Each of the 7 films that contain oxygen in the table has been treated with HSE06 in the unnamed plane-wave code, and the ionisation energy, electron affinity and band gap given there are the results of these calculations. Relaxation of the crystal structures had been carried out with r2SCAN before the present calculations.

| crystal | crystal structure | film | ionisation energy (eV) | electron affinity (eV) | band gap (eV) |
|---|---|---|---|---|---|
| Ba2Sr2P2O(100) | I4/mmm | 4.8 Å | 2.47 | 1.3 | 1.1 |
| WO3(11-20) | P6/mmm | 12.4 Å | 8.05 | 6.2 | 1.9 |
| NaCoO2(11-20) | R-3m | 7.2 Å | 4.74 | 2.5 | 2.3 |
| ScGaCu2O4(11-20) | P-3m1 | 7.7 Å | 4.94 | 2.6 | 2.3 |
| NbVO5(010) | Cm | 9.2 Å | 7.77 | 4.6 | 3.2 |
| Th2CeO6(001) | Immm | 17.5 Å | 5.24 | 2.0 | 3.3 |
| ZrO2(101) | P4_2/nmc | 14.7 Å | 7.76 | 2.5 | 5.3 |

Where the ionisation energy is higher, the electron affinity is usually larger too. Counter to this trend, the ionisation energy of Th2CeO6(001) (5.24 eV) is higher than that of NaCoO2(11-20) (4.74 eV), and yet the electron affinity of Th2CeO6(001) (2.0 eV) is smaller than that of NaCoO2(11-20) (2.5 eV).